Here we gather the calculated band gap, electron affinity and ionisation energy of 7 films with (110) faces. Every value was obtained with PBE0@PBE using GPAW. It should be kept in mind that the geometries come from a prior relaxation with PBE.

```
crystal       crystal structure                     film  band gap (eV)  electron affinity (eV)  ionisation energy (eV)
InAs(110)                     –  13 Å, As at the surface          1.474                   4.067                    5.54
GaN(110)            zinc blende                    4.8 Å          2.980                   3.829                    6.81
AlP(110)            zinc blende                    7.8 Å          2.801                   3.801                    6.60
CdS(110)            zinc blende                    6.3 Å          3.332                   3.605                    6.94
GaSb(110)                     –  11 Å, Sb at the surface          1.644                   3.501                    5.14
MgO(110)              rock salt                   15.0 Å          4.396                   1.986                    6.38
Rb2BrCl(110)             P4/mmm                   11.6 Å          5.771                   0.940                    6.71
```

- A general trend links the two properties, in that a larger electron affinity usually comes with a smaller band gap.
- Compare GaN(110) with GaSb(110): GaN(110) has the larger electron affinity, 3.829 eV against 3.501 eV, while its band gap of 2.980 eV is larger than the 1.644 eV of GaSb(110).
- Of all the crystals in the table, Rb2BrCl(110) has the largest band gap, at 5.771 eV, whereas InAs(110) has the smallest band gap, at 1.474 eV.